For 6 crystals of space group Pmm2 that contain sulfur, I calculated the shear modulus, lattice parameter a and bulk modulus with SevenNet-l3i5 in SevenNet 0.13.0. The results are in the table below.

```
crystal,shear modulus (GPa),a (Å),bulk modulus (GPa)
MnBeSeS,25.9,3.74,76.72
BeCdSeS,24.0,3.78,62.68
Zn4Te3S,20.2,4.25,49.40
Zn3HgTe3S,17.7,4.34,45.70
Zn2Hg2Te3S,15.5,4.37,40.55
Cd4Te3S,13.0,4.56,37.02
```

- The lattice parameter a ranges from 3.74 Å for MnBeSeS to 4.56 Å for Cd4Te3S.
- The lattice parameter a and the bulk modulus put the crystals in exactly opposite orders.
- Of the crystals in the table, 3 contain zinc. Their mean lattice parameter a is 4.32 Å, while that of the others is 4.03 Å.